For 9 crystals that contain tungsten, the net spin moments per atom were calculated with LDA in VASP. The results are listed in the table below. Structural relaxation preceded the calculations and was done with PBEsol. The mean atomic mass is obtained from the formula alone and is not an outcome of the calculations.

```
crystal    structure  net moment per atom (μB)  mean atomic mass (u)
Co7W          P4/mmm                      0.95                    75
CrWCN          I-4m2                      0.39                    65
VWO4          Pmn2_1                      0.23                    50
Nb2Fe8WMo       P3m1                      0.20                    76
Co6WMo         P-6m2                      0.10                    79
Ti2VWO8         Pmmm                      0.10                    38
Sr2NiWO6      P4/mbm                      0.06                    51
RuWO5           I4mm                      0.00                    52
CrWN2          P-6m2                      0.00                    66
```

Here the net spin moment per atom and the mean atomic mass do not vary together in any recognizable way.